# Calculated band gaps for crystals of space group Pmc2_1

The values of band gaps below were calculated, not measured. They cover 14 crystals of space group Pmc2_1 and were obtained with HSE06 in VASP 6.6.1. The crystal structures were relaxed beforehand with PBEsol. The mean atomic mass comes directly from the formula, not from the calculations.

| crystal | band gap (eV) | mean atomic mass (u) |
|---|---|---|
| LiHS | 4.677 | 13 |
| HfSnO4 | 4.367 | 60 |
| ZrTiO4 | 4.329 | 34 |
| NaHS | 4.288 | 19 |
| LaNbO4 | 4.154 | 49 |
| KHS | 4.142 | 24 |
| MgZnO2 | 3.838 | 30 |
| HfWO5 | 3.560 | 63 |
| LiTeH | 2.806 | 45 |
| AgHS | 2.190 | 47 |
| Cd2SeS | 1.897 | 84 |
| Na2SrCdSb2 | 0.891 | 82 |
| BaNa2CdSb2 | 0.680 | 90 |
| Ga2AsN | 0.000 | 57 |

LiHS has the largest band gap in the table, at 4.677 eV. Ga2AsN has the smallest, at 0.000 eV. Sorting by the band gap roughly sorts the crystals by the mean atomic mass in reverse. The tendency does not hold for HfSnO4 and MgZnO2. HfSnO4 has a larger band gap (4.367 eV vs. 3.838 eV). Its mean atomic mass is nonetheless higher (60 u vs. 30 u). Cd2SeS and Ga2AsN form one more exception. Cd2SeS has the larger band gap of the two, 1.897 eV against 0.000 eV. Its mean atomic mass is higher all the same, 84 u against 57 u. The mean band gap is 1.156 eV among the 3 crystals that contain cadmium. It is 3.486 eV among the others.